Values of Fermi velocity, net spin moment per atom and degree of spin polarisation near the Fermi level in crystals that contain cobalt

For 14 crystals that contain cobalt, the table reports the Fermi velocity, net spin moment per atom and degree of spin polarisation near the Fermi level as calculated with PBEsol in FLEUR.

```
crystal             mean Fermi velocity (×10⁵ m/s)  net moment per atom (μB)  degree of spin polarisation (%)
Co2IrMo (P4/mmm)                               2.8                       0.1                             10.7
GaCoCu2 (Heusler)                              3.8                       0.2                             36.0
ZrCo2Sn (Heusler)                              3.5                       0.5                             43.2
CoCuAg (Imm2)                                  2.3                       0.5                             75.7
Co3Ge (Cu3Au type)                             1.5                       0.6                             50.4
HfFeCoNi (P4mm)                                2.3                       0.9                             64.4
CoPt (WC type)                                 3.8                       1.1                             62.5
Co2NiRh (Cmmm)                                 3.1                       1.1                             46.7
CoPt (CsCl type)                               2.3                       1.1                             82.8
MnCo2Ge (Heusler)                              5.1                       1.3                             97.4
Co3Au (Cu3Au type)                             3.5                       1.3                             74.0
FeCoNiPt (Pmm2)                                2.8                       1.4                             59.2
MnFe2Co (Cmmm)                                 2.4                       1.8                              5.0
Fe2Co (Fmmm)                                   3.6                       2.2                             27.4
```

At 5.1 ×10⁵ m/s, the Fermi velocity of MnCo2Ge is the highest in the table. The lowest Fermi velocity belongs to Co3Ge, with 1.5 ×10⁵ m/s. The net spin moment per atom and the Fermi velocity show no clear relation in this table.